Minimum direct gap and density of crystals of space group R-3m

Here are the calculated minimum direct gap and density of 9 crystals of space group R-3m. Method: PBE, run in VASP.

| crystal | minimum direct gap (eV) | density (g/cm³) |
|---|---|---|
| SnPb6S7 | 0.33 | 7.02 |
| TlBiTe2 | 0.46 | 7.65 |
| K4HgP2 | 1.01 | 2.71 |
| Al2Ga5N7 | 1.32 | 6.34 |
| KSbO2 | 1.46 | 4.69 |
| YGaN2 | 1.67 | 6.34 |
| Hf2Sn3O10 | 1.74 | 8.64 |
| MgO2 | 2.30 | 3.02 |
| Si4BiSb3O14 | 2.46 | 6.33 |

In density, K4HgP2 sits at the bottom with 2.71 g/cm³. Hf2Sn3O10 sits at the top with 8.64 g/cm³. We see no clear link between the density and the minimum direct gap here. Compare Al2Ga5N7 and Si4BiSb3O14. Their density is almost the same, 6.34 g/cm³ and 6.33 g/cm³, but the minimum direct gap differs: 1.32 eV against 2.46 eV.